## Comparing films that contain iron by work function and net spin moment per atom

Here the calculated work function and net spin moment per atom are shown for 15 films that contain iron. The values come from PBE calculations carried out in VASP 6.6.1.

\begin{tabular}{lrrrr}
\hline
crystal & crystal structure & film & work function (eV) & net moment per atom (μB) \\
\hline
FeTe(10-10) & NiAs type & 14.3 Å & 4.6 & 1.0 \\
FeSe(10-10) & wurtzite & 13.5 Å & 5.0 & 1.3 \\
FeNi3(100) & I4/mmm & 3.5 Å & 4.7 & 1.3 \\
Fe3Ru2(110) & – & 10 Å, Ru at the surface & 5.2 & 1.5 \\
Fe2CoNi3(100) & C2 & 6.1 Å & 4.9 & 1.6 \\
Fe2Ni3(110) & I4/mmm & 5.3 Å & 4.7 & 1.6 \\
FeNi(101) & P4/mmm & 16.5 Å & 4.9 & 1.7 \\
Fe2CoNi2(100) & – & 7 Å, Co at the surface & 4.4 & 1.7 \\
FeCo2Pd(110) & P4mm & 3.7 Å & 4.7 & 1.7 \\
FeCoNi(100) & Imm2 & 4.9 Å & 4.3 & 1.8 \\
MnFeNiPd(100) & Ama2 & 8.6 Å & 4.5 & 2.0 \\
MnFeO2(001) & I4\_1/amd & 4.5 Å & 3.5 & 2.1 \\
MnFe2Co(110) & P4mm & 8.0 Å & 4.7 & 2.2 \\
Fe2Co(100) & Fmmm & 5.7 Å & 4.0 & 2.4 \\
Fe4Co(110) & I4/m & 9.0 Å & 4.0 & 2.5 \\
\hline
\end{tabular}

Across most of the table, the crystals with a larger work function are the ones with a smaller net spin moment per atom. FeTe(10-10) and FeNi(101) are one counterexample. The work function of FeNi(101) (4.9 eV) is larger than that of FeTe(10-10) (4.6 eV), but the net spin moment per atom of FeNi(101) (1.7 μB) is larger than that of FeTe(10-10) (1.0 μB). Looking at the work function column, Fe3Ru2(110) comes out on top with 5.2 eV and MnFeO2(001) at the bottom with 3.5 eV.